### Computed values of ionisation energy and band gap, sheets that contain tellurium

For 9 sheets that contain tellurium, we calculated the ionisation energy and band gap with PBEsol, using GPAW. The results are collected in the following table.

\begin{tabular}{lrr}
\hline
crystal & ionisation energy (eV) & band gap (eV) \\
\hline
GaTeCl & 6.529 & 2.304 \\
GaIn5Te3Se3 & 5.620 & 1.553 \\
In2Sb6Te5Se6S & 5.361 & 0.477 \\
Bi4Sb2Te9 & 5.160 & 0.753 \\
Ga3Te2Se & 5.136 & 1.549 \\
KSbTeSe & 5.119 & 0.604 \\
BePTe3 & 4.856 & 0.335 \\
AlTe & 4.841 & 1.496 \\
Sb2As2Te3S3 & 4.799 & 0.252 \\
\hline
\end{tabular}

Crystals with a higher ionisation energy mostly have a larger band gap as well. An exception: In2Sb6Te5Se6S has an ionisation energy of 5.361 eV and AlTe one of 4.841 eV, so the ionisation energy of In2Sb6Te5Se6S is higher. Even so, the band gap of In2Sb6Te5Se6S (0.477 eV) is smaller than that of AlTe (1.496 eV). Ga3Te2Se and KSbTeSe have nearly the same ionisation energy (5.136 eV and 5.119 eV), but clearly different values of the band gap: 1.549 eV and 0.604 eV. The mean ionisation energy is 5.762 eV for the 3 crystals that contain gallium and 5.023 eV for all others. Of all crystals here, Sb2As2Te3S3 comes out with the lowest ionisation energy, 4.799 eV. At the other end is GaTeCl, with 6.529 eV.